## Volume per atom, density and Debye temperature of crystals of space group R3m

The table lists the volume per atom, density and Debye temperature of 8 crystals of space group R3m, all calculated with PET-OMat-S in UPET.

\begin{tabular}{lrrr}
\hline
crystal & volume per atom (Å³) & density (g/cm³) & elastic Debye temperature (K) \\
\hline
FeNiPdPt & 13.6 & 12.67 & 328.74 \\
TiNbCo4 & 12.4 & 8.38 & 506.01 \\
Na2Ta3MnO8 & 13.0 & 7.04 & 309.73 \\
GePbTeS & 28.2 & 6.48 & 172.43 \\
ZnHgTeS & 28.0 & 6.30 & 190.82 \\
ZnSiN2 & 10.8 & 4.69 & 660.77 \\
Ca4SiGe7 & 24.3 & 3.97 & 351.07 \\
NaLiMgMn3O8 & 11.0 & 3.75 & 547.58 \\
\hline
\end{tabular}

In most pairs of crystals, the one with the higher Debye temperature has the smaller volume per atom. An exception appears between Ca4SiGe7 (Debye temperature 351.07 K, volume per atom 24.3 Å³) and Na2Ta3MnO8 (Debye temperature 309.73 K, volume per atom 13.0 Å³). The Debye temperature is higher for Ca4SiGe7, but its volume per atom is larger. The Debye temperature is highest for ZnSiN2 at 660.77 K and lowest for GePbTeS at 172.43 K.